Here we compare 11 crystals of three elements in terms of their density, formation energy and mean nearest-neighbour distance. The values were computed with PET-OMat-S, using UPET 0.3.1. Only the mean atomic mass is not a calculated quantity here. It is determined by the chemical formula.

| crystal | density (g/cm³) | formation energy (eV/atom) | mean nearest-neighbour distance (Å) | mean atomic mass (u) |
|---|---|---|---|---|
| ZrPtGe2 (Pmc2_1) | 9.76 | -0.506 | 2.62 | 108 |
| Al2CoIr (Heusler) | 9.92 | -0.791 | 2.55 | 76 |
| AgSbTe2 (R3m) | 5.43 | 0.011 | 2.86 | 121 |
| Ti3Ni4Si (Pm) | 6.50 | -0.472 | 2.44 | 51 |
| NiCuSn3 (P3m1) | 7.70 | 0.015 | 2.70 | 96 |
| B2TeS2 (I4_1md) | 4.15 | -0.133 | 2.01 | 43 |
| Ti3Cu2Mo (P4/mmm) | 6.75 | -0.103 | 2.67 | 61 |
| Li2VS2 (P-4m2) | 2.33 | -0.962 | 2.42 | 26 |
| TiMo2N3 (P-3m1) | 7.83 | -0.834 | 2.16 | 47 |
| LiCo2Ge (Heusler) | 7.44 | -0.216 | 2.43 | 49 |
| TiTa2N3 (P-6) | 11.16 | -1.312 | 2.08 | 75 |

Of the crystals in the table, AgSbTe2 has the largest mean nearest-neighbour distance, at 2.86 Å, and B2TeS2 the smallest, at 2.01 Å. As a rule, crystals with a larger mean nearest-neighbour distance also tend to have a higher mean atomic mass, though the tendency is not strict. The tendency breaks down for LiCo2Ge and TiTa2N3: LiCo2Ge has the larger mean nearest-neighbour distance of the two (2.43 Å against 2.08 Å), yet its mean atomic mass (49 u) is lower than that of TiTa2N3 (75 u).